Exciton binding energies of crystals that contain carbon

Here we give the exciton binding energies of 10 crystals that contain carbon. The values come from HSE06+BSE calculations in VASP. We did not relax the structures again. They had been relaxed with r2SCAN+D3(BJ) before. The calculations do not give the mean atomic mass. We obtain it from the formula.

| crystal | binding energy of the lowest direct exciton (eV) | mean atomic mass (u) |
|---|---|---|
| Se2C (Pbcn) | 1.390 | 56.7 |
| Se2C (Pnma) | 1.551 | 56.7 |
| Se2C (Cmce) | 1.344 | 56.7 |
| AgC2N3 (Cmcm) | 0.680 | 29.0 |
| CS2 (Pnma) | 2.365 | 25.4 |
| CS2 (Pbcn) | 2.243 | 25.4 |
| CuC2N3 (Cmcm) | 0.512 | 21.6 |
| FeC5O5 (C2/c) | 2.799 | 17.8 |
| LiC2N3 (Cmcm) | 2.071 | 12.2 |
| ZnH6C2 (P2_1/c) | 1.290 | 10.6 |

- Of all crystals here, FeC5O5 has the largest exciton binding energy. Its value is 2.799 eV. The smallest exciton binding energy belongs to CuC2N3, with 0.512 eV.
- No clear pattern connects the mean atomic mass with the exciton binding energy in this table.
- The mean exciton binding energy is 1.088 eV for the 3 crystals that contain nitrogen, and 1.855 eV for the rest.